For 11 films with (001) faces, the surface energy, density of states near the Fermi level and work function below were computed with PBEsol using VASP 6.6.1.

| crystal | crystal structure | film | surface energy (J/m²) | DOS within 0.2 eV of the Fermi level (states/eV per atom) | work function (eV) |
|---|---|---|---|---|---|
| AlAu(001) | Pnma | 9.4 Å | 1.4 | 0.3 | 4.3 |
| Ta2NbV2C5(001) | Immm | 23.0 Å | 3.8 | 0.5 | 4.2 |
| Fe2Si(001) | I4/mmm | 17.6 Å | 3.2 | 0.9 | 4.6 |
| NiPdSi2(001) | P2_1/m | 17.5 Å | 1.9 | 0.4 | 4.7 |
| HfTa2C3(001) | Cmcm | 6.7 Å | 1.8 | 0.2 | 3.4 |
| VC(001) | rock salt | 8.2 Å | 1.5 | 0.6 | 4.3 |
| Al2Cu(001) | Immm | 16.6 Å | 1.1 | 0.3 | 4.2 |
| CuAg(001) | C2/m | 8.6 Å | 1.3 | 0.3 | 4.6 |
| CoPt(001) | Pmma | 9.1 Å | 2.1 | 1.3 | 5.4 |
| PtAs2(001) | C2/m | 5.5 Å | 0.4 | 0.3 | 4.6 |
| Ni(001) | fcc | 8.7 Å | 2.6 | 1.7 | 5.0 |

The surface energy is highest for Ta2NbV2C5(001), at 3.8 J/m², and lowest for PtAs2(001), at 0.4 J/m². Crystals with a higher density of states near the Fermi level mostly have a higher surface energy as well. Compare CoPt(001) and Ta2NbV2C5(001): the density of states near the Fermi level is 1.3 states/eV per atom against 0.5 states/eV per atom, so higher for CoPt(001), but the surface energy of CoPt(001), 2.1 J/m², is lower than the 3.8 J/m² of Ta2NbV2C5(001).